Results for point defects in crystals that contain tungsten: outward shift of the neighbours and maximum shift of a host atom

In the table below are the outward shift of the neighbours and maximum shift of a host atom of 19 point defects in crystals that contain tungsten. These values were not taken from elsewhere but calculated by us with PBE+D3(BJ) in the unnamed plane-wave code.

| crystal | crystal structure | defect | mean outward shift of neighbours (Å) | max. shift of a host atom (Å) |
|---|---|---|---|---|
| W4SeS7 | P3m1 | S-on-Se antisite, cell of 48 atoms | -0.022 | 0.022 |
| WMoSeS3 | P3m1 | Se-on-S antisite (site 2 of 3), cell of 24 atoms | 0.025 | 0.026 |
| WMoSe2S2 | P-6m2 | Se-on-S antisite, cell of 24 atoms | 0.025 | 0.026 |
| WMo3S8 | Pmm2 | Mo vacancy (site 1 of 3), cell of 23 atoms | -0.016 | 0.029 |
| NbWS4 | P-6m2 | Nb-on-W antisite, cell of 24 atoms | 0.030 | 0.032 |
| NbWSe2S2 | P3m1 | S vacancy (next to 3 W), cell of 23 atoms | -0.036 | 0.041 |
| NbWO4 | P-6m2 | Nb-on-W antisite, cell of 24 atoms | 0.029 | 0.042 |
| WMo3Se8 | P-6m2 | Se vacancy (site 3 of 4), cell of 35 atoms | -0.019 | 0.048 |
| WSe2 | P6_3/mmc | W vacancy, −1.2% biaxial strain in the (0001) plane, cell of 23 atoms | -0.058 | 0.059 |
| VWS4 | P-6m2 | W vacancy, cell of 23 atoms | 0.003 | 0.066 |
| VWSeS3 | P3m1 | Se vacancy, cell of 23 atoms | -0.054 | 0.074 |
| NbW2MoS8 | Pmm2 | W vacancy (site 2 of 2), cell of 23 atoms | 0.024 | 0.079 |
| WSeS | Pm | Se vacancy (site 2 of 4), cell of 23 atoms | -0.061 | 0.080 |
| NbWTeS3 | P3m1 | W vacancy, cell of 23 atoms | 0.024 | 0.087 |
| NbW3S8 | Pmm2 | S vacancy (site 3 of 4), cell of 23 atoms | -0.053 | 0.095 |
| NbWSe4 | P-6m2 | Nb vacancy, cell of 53 atoms | 0.032 | 0.127 |
| NbWTe2Se2 | P3m1 | Nb vacancy, cell of 23 atoms | -0.008 | 0.160 |
| NbWSeS3 | P3m1 | Se vacancy, cell of 23 atoms | 0.118 | 0.269 |
| NbWTeSe3 | P3m1 | Te vacancy, cell of 23 atoms | 0.146 | 0.285 |

- The maximum shift of a host atom and the outward shift of the neighbours do not appear to be connected in any clear way for these crystals.
- The outward shift of the neighbours of the W vacancy in NbW2MoS8 and of the Se vacancy in WSeS differs clearly (0.024 Å and -0.061 Å) even though their maximum shift of a host atom is nearly identical (0.079 Å and 0.080 Å).
- On average, the maximum shift of a host atom is 0.177 Å among the 3 crystals that contain tellurium, compared with 0.070 Å among the rest of the table.
- Among these crystals, the Te vacancy in NbWTeSe3 has the largest maximum shift of a host atom, at 0.285 Å, while the S-on-Se antisite in W4SeS7 has the smallest, at 0.022 Å.